# Lattice parameter a, lattice parameter b and density of states near the Fermi level of crystals of space group Immm

We report here the lattice parameter a, lattice parameter b and density of states near the Fermi level of 8 crystals of space group Immm, as calculated at the BEEF-vdW level in VASP 6.6.1.

```
crystal,a (Å),b (Å),DOS within 0.2 eV of the Fermi level (states/eV per atom)
VCo2,2.55,3.5177,1.480
VCu2,2.49,3.9322,0.797
V3CN2,2.92,4.1162,0.766
VPt2,2.76,3.8221,0.751
Ti3CN2,3.03,4.2735,0.379
Zr3CN2,3.28,4.6319,0.296
TaAl2N3O,3.89,4.2171,0.280
Hf3CN2,3.24,4.5676,0.260
```

At 1.480 states/eV per atom, the density of states near the Fermi level of VCo2 is the highest in the set. The lowest value, 0.260 states/eV per atom, belongs to Hf3CN2. The density of states near the Fermi level broadly decreases as the lattice parameter a increases across the table. The comparison of VCo2 with VCu2 runs counter to this trend. Although VCo2 has the larger lattice parameter a of the two (2.55 Å against 2.49 Å), its density of states near the Fermi level is higher (1.480 states/eV per atom against 0.797 states/eV per atom). In the series Ti3CN2 0.379 states/eV per atom, Zr3CN2 0.296 states/eV per atom, Hf3CN2 0.260 states/eV per atom, in which a single element is replaced by the next one down its group, the density of states near the Fermi level decreases at each step.